Volume per atom and density of crystals of space group I4/mmm that contain boron

Let's look at 9 crystals of space group I4/mmm that contain boron. We use VASP 6.6.1 with PBE to calculate their volume per atom and density, and the table sums them up. The mean atomic mass in the table doesn't come from the calculations. We get it straight from the formula.

```
crystal	mean atomic mass (u)	volume per atom (Å³)	density (g/cm³)
IrB3	56.2	8.46	11.0
TlB	107.6	17.38	10.3
TbHgB4	67.1	16.56	6.7
GaB2	30.4	11.58	4.4
BBr2	56.9	25.49	3.7
B5As2	29.1	15.62	3.1
B2C	11.2	6.52	2.9
BP4	26.9	15.73	2.8
Na3B	19.9	21.46	1.5
```

IrB3 has the highest density in the table, 11.0 g/cm³, and Na3B has the lowest, 1.5 g/cm³. The table shows a clear tendency. Crystals whose density is higher mostly have a mean atomic mass that is higher too.

One exception shows up with IrB3 and TbHgB4: IrB3 has the higher density (11.0 g/cm³ against 6.7 g/cm³), and still its mean atomic mass is lower, 56.2 u against 67.1 u. Why is TbHgB4 less dense than IrB3 when its atoms are heavier? It comes down to room. The volume per atom of TbHgB4 is 16.56 Å³, while that of IrB3 is 8.46 Å³, and density is mass over volume per atom.